**Values of distance to the site's neighbours and change in volume per atom for point defects in crystals that contain selenium**

The table below holds the distance to the site's neighbours and change in volume per atom of 18 point defects in crystals that contain selenium. All values were calculated with MACE-MPA-0+D3(BJ) in MACE 0.3.16.

| crystal | crystal structure | defect | mean distance to neighbours (Å) | change in volume (%) |
|---|---|---|---|---|
| Bi5SbTe5Se4 | P3m1 | 25% I | 3.2203 | 3.160 |
| In2SeS | P-6m2 | 25% Cd | 2.6011 | 0.928 |
| Bi2Se3 | R-3m | 8.33% Cl | 3.1160 | 0.517 |
| GaInSe2 | P-6m2 | Zn-doped, cell of 32 atoms | 2.5193 | -0.631 |
| Ga2Tl2TeSe3 | P3m1 | Hg-doped, cell of 32 atoms | 2.6708 | 0.423 |
| GaSe | P6_3/mmc | Ge-doped, cell of 32 atoms | 2.4775 | -0.345 |
| W4Se5S3 | P3m1 | Ta-doped, cell of 36 atoms | 2.5596 | -0.078 |
| ScSbTe2Se | Cm | Pb-doped, cell of 30 atoms | 3.3101 | 2.731 |
| Ga3InSe4 | Cm | 16.7% Si | 2.4326 | -1.810 |
| InSe | R3m | Zn-doped, cell of 28 atoms | 2.5489 | -0.515 |
| Ga4Te3Se | P3m1 | 6.25% Cd | 2.7270 | 1.630 |
| W2Se3S | P-3m1 | 16.7% P | 2.3942 | -0.205 |
| CuSeCN | R3m | As-doped, cell of 32 atoms | 1.8668 | -0.441 |
| GaInTeSe | P3m1 | 12.5% P | 2.4921 | -0.955 |
| WSe2 | P6_3/mmc | As-doped, +4.5% biaxial strain in the (0001) plane, cell of 24 atoms | 2.5397 | -0.543 |
| MoSe2 | P6_3/mmc | Rh-doped, cell of 24 atoms | 2.5036 | 0.507 |
| InCuSe2 | I-42d | 12.5% Fe | 2.4091 | 0.260 |
| MgZnSe2 | R3m | Sb-doped, cell of 28 atoms | 2.8110 | 1.335 |

At the extremes of distance to the site's neighbours stand Pb-doped ScSbTe2Se with 3.3101 Å and As-doped CuSeCN with 1.8668 Å. Crystals with a larger distance to the site's neighbours tend to have a larger change in volume per atom as well. A counterexample is As-doped WSe2, whose distance to the site's neighbours of 2.5397 Å is larger than the 2.4091 Å of InCuSe2 with 12.5% Fe, while its change in volume per atom, -0.543 %, is smaller than the 0.260 % found for InCuSe2 with 12.5% Fe.